Longitudinal speed of sound, volume per atom and elastic constant C11 of crystals that contain manganese

Here 8 crystals that contain manganese appear with their longitudinal speed of sound, volume per atom and elastic constant C11, each computed with r2SCAN using VASP.

| crystal | longitudinal speed of sound (km/s) | volume per atom (Å³) | C11 (GPa) |
|---|---|---|---|
| MnCo2Sb (Heusler) | 5.7 | 13.3 | 263.93 |
| ZrMnIrGe (F-43m) | 5.3 | 14.9 | 339.22 |
| MnTlF3 (cubic perovskite) | 4.1 | 15.2 | 127.59 |
| CsMnF3 (cubic perovskite) | 4.8 | 16.2 | 114.15 |
| MnAg3 (Cu3Au type) | 4.0 | 17.1 | 120.54 |
| MnAl2 (fluorite) | 5.8 | 17.6 | 111.13 |
| MnS (rock salt) | 5.8 | 17.8 | 131.46 |
| Cs2MnF6 (Fm-3m) | 2.8 | 19.7 | 29.88 |

Cs2MnF6 has the largest volume per atom in the table, 19.7 Å³, and MnCo2Sb the smallest, 13.3 Å³. The elastic constant C11 and the volume per atom largely move in opposite directions. MnS and CsMnF3 go against this tendency: MnS has the higher elastic constant C11 (131.46 GPa against 114.15 GPa), yet its volume per atom is larger (17.8 Å³ against 16.2 Å³).